The table below holds surface energy and work function for 7 films with (10-10) faces. All values were calculated with PBEsol using VASP.

```
crystal         crystal structure    film  surface energy (J/m²)  work function (eV)
WMoN2(10-10)                P-3m1   4.9 Å                  2.042               4.752
MnPdTe2(10-10)              P-3m1   3.6 Å                  0.516               4.674
Cu5Pt(10-10)                P-3m1   6.8 Å                  1.848               4.844
GeSn(10-10)             NiAs type  13.3 Å                  0.385               4.281
Os(10-10)                     hcp   9.4 Å                  3.860               5.142
CaAs(10-10)                 P-62m  11.3 Å                  0.932               3.176
ZnCu5(10-10)                P-3m1   4.4 Å                  1.598               4.580
```

Os(10-10) has the highest surface energy in the table, 3.860 J/m². GeSn(10-10) has the lowest, 0.385 J/m². Where the work function is larger, the surface energy is mostly higher too. Exception: MnPdTe2(10-10) has the larger work function (4.674 eV vs 3.176 eV for CaAs(10-10)), but its surface energy is lower (0.516 J/m² vs 0.932 J/m²). The work function of WMoN2(10-10) (4.752 eV) is close to that of MnPdTe2(10-10) (4.674 eV), but their surface energy values are 2.042 J/m² and 0.516 J/m².